The table below lists the maximum atomic spin moment and gap between filled and empty levels I have calculated so far for 13 point defects in crystals that contain oxygen, using r2SCAN+rVV10 in the unnamed plane-wave code.

```
crystal    crystal structure                             defect  max. spin moment of an atom (μB)  gap between filled and empty levels (eV)
Ti3Pb2O8                C2/m         Ga-doped, cell of 26 atoms                              0.36                                      0.22
Na2HfZnO4               C2/m                             25% La                              0.15                                      0.00
HgO                   P3_221                           8.33% Co                              2.49                                      0.05
GeNi2O4               spinel          P-doped, cell of 56 atoms                              1.68                                      0.00
TiZnO3                   R3c         Bi-doped, cell of 40 atoms                              0.14                                      0.16
La2MgGeO6                R-3         Bi-doped, cell of 70 atoms                              0.19                                      0.60
SiO2                    Ibam         Ga-doped, cell of 54 atoms                              0.15                                      0.04
Zn2SiO4                I-42d       Si vacancy, cell of 27 atoms                              0.76                                      1.03
Ta2O5                   Cmmm         Fe-doped, cell of 28 atoms                              2.17                                      0.59
In2Si2O7               Fd-3m         Zn-doped, cell of 44 atoms                              0.10                                      0.00
Al4CO4                Cmc2_1                           6.25% Pb                              0.33                                      0.98
GeO2                    Pbcn         Li-doped, cell of 24 atoms                              0.56                                      0.00
MgMnTeO6                P312  Mn interstitial, cell of 28 atoms                              2.56                                      0.00
```

As far as these results go, there is no clear link between gap between filled and empty levels and maximum atomic spin moment. Although Bi-doped La2MgGeO6 (0.60 eV) and Fe-doped Ta2O5 (0.59 eV) are nearly equal in gap between filled and empty levels, they differ clearly in maximum atomic spin moment, with 0.19 μB and 2.17 μB respectively.